# Computed density and net spin moment per atom in crystals of space group P2/m

For 10 crystals of space group P2/m, the density and net spin moment per atom were calculated with PBEsol, using Quantum ESPRESSO 7.5. The values are collected below. The mean atomic mass needs no calculation of the crystal. It is fixed by the chemical formula.

| crystal | density (g/cm³) | net moment per atom (μB) | mean atomic mass (u) |
|---|---|---|---|
| MnFe3 | 8.57 | 1.772 | 56 |
| MnFe2Ni3 | 8.79 | 1.490 | 57 |
| MnCr3S4 | 5.24 | 1.272 | 42 |
| CoNiPd2 | 10.74 | 0.832 | 83 |
| Ni2PdPt | 13.53 | 0.520 | 105 |
| Mn3CuF8 | 4.28 | 0.333 | 32 |
| Mn3NiF8 | 4.23 | 0.250 | 31 |
| Li2TiCoO4 | 4.49 | 0.124 | 23 |
| Ti2NbVS8 | 3.88 | 0.091 | 41 |
| HfTi2VS8 | 4.39 | 0.069 | 48 |

On the whole, the net spin moment per atom rises with the density: where the density is higher, the net spin moment per atom tends to be larger too. This does not hold for Ni2PdPt against MnFe3. With 13.53 g/cm³ its density is higher than the 8.57 g/cm³ of MnFe3, but its net spin moment per atom is smaller: 0.520 μB compared with 1.772 μB.